Using VASP at the r2SCAN level, we calculated the distance to the site's neighbours and change in volume per atom of 7 point defects in crystals that contain nickel. The values are listed below.

| crystal | crystal structure | defect | mean distance to neighbours (Å) | change in volume (%) |
|---|---|---|---|---|
| ScNiSb | half-Heusler | 25% Ag | 2.77 | 5.4 |
| Al4Ni3 | R-3m | 16.7% Au | 2.75 | 4.9 |
| Ni2Ge | P6_3/mmc | Au-doped, cell of 36 atoms | 2.68 | 2.2 |
| TiAl2NiCu4 | Pmmm | 25% Ge, +1% biaxial strain in the (010) plane | 2.68 | 1.0 |
| AlNi | CsCl type | Ti-doped, cell of 32 atoms | 2.61 | 2.7 |
| NiIrSi2 | Pmn2_1 | 25% Cu | 2.55 | -1.4 |
| CoNi2Si6 | I4/mmm | As-doped, cell of 36 atoms | 2.36 | 1.3 |

As the change in volume per atom becomes larger, the distance to the site's neighbours mostly becomes larger too, with some exceptions. The trend does not hold everywhere. Compare Ti-doped AlNi and TiAl2NiCu4 with 25% Ge, with a change in volume per atom of 2.7 % and 1.0 % respectively. Although Ti-doped AlNi has the larger change in volume per atom, its distance to the site's neighbours of 2.61 Å is smaller than the 2.68 Å found for TiAl2NiCu4 with 25% Ge. Of the crystals in the table, ScNiSb with 25% Ag has the largest change in volume per atom (5.4 %) and NiIrSi2 with 25% Cu the smallest change in volume per atom (-1.4 %).